Band gaps in crystals of space group I-42d, computed values

Below are 10 crystals of space group I-42d. We calculated their band gaps with r2SCAN, using GPAW 26.7.0. We did not relax the structures with the same method. The relaxation was done before, with PBE. The mean atomic mass is not a calculated result. It follows from the formula.

```
crystal  band gap (eV)  mean atomic mass (u)
InCuSe2          0.000                  84.1
CuSnAs2          0.000                  83.0
AgInTe2          0.418                 119.5
AlCuTe2          1.489                  86.4
AlAgTe2          1.544                  97.5
AlAgSe2          1.623                  73.2
SnSe2            1.660                  92.2
GeSe2            1.925                  76.9
HfSe2            2.276                 112.1
SiSe2            2.804                  62.0
```

We find no clear link between mean atomic mass and band gap in this data. In the series SiSe2 2.804 eV, GeSe2 1.925 eV, SnSe2 1.660 eV, one element is replaced by the next one down its group. Each time, the band gap decreases. The mean band gap is 0.496 eV for the 3 crystals that contain copper. It is 1.750 eV for the remaining crystals.